Below are calculated values of the shear modulus and elastic constant C11 for 10 crystals that contain zinc. The method is PET-OMat-S+D3(BJ), and the program is UPET 0.3.1.

| crystal | structure | shear modulus (GPa) | C11 (GPa) |
|---|---|---|---|
| HgZnTe2 | R3m | 16.05 | 66.7 |
| ZnHg2Te3 | I-4m2 | 14.81 | 66.5 |
| ZnCdSe2 | R3m | 19.29 | 82.8 |
| Cs2ZnPbBr6 | I4/m | 7.18 | 33.3 |
| ZnSnS3 | P3m1 | 16.19 | 82.1 |
| Mg3ZnO4 | R-3m | 103.36 | 321.4 |
| Zn5Te3S2 | R3m | 24.15 | 93.1 |
| Zn7Se2S5 | R3m | 32.08 | 123.8 |
| ZnCdTe2 | P3m1 | 15.11 | 62.4 |
| Zn5Te3Se2 | I-4m2 | 23.36 | 92.7 |

The shear modulus is highest for Mg3ZnO4, with 103.36 GPa. It is lowest for Cs2ZnPbBr6, with 7.18 GPa. In most cases, a higher shear modulus goes with a higher elastic constant C11. Compare ZnCdTe2 with ZnHg2Te3. The shear modulus is higher for ZnCdTe2 (15.11 GPa) than for ZnHg2Te3 (14.81 GPa). Still, the elastic constant C11 of ZnCdTe2 is lower, at 62.4 GPa against 66.5 GPa.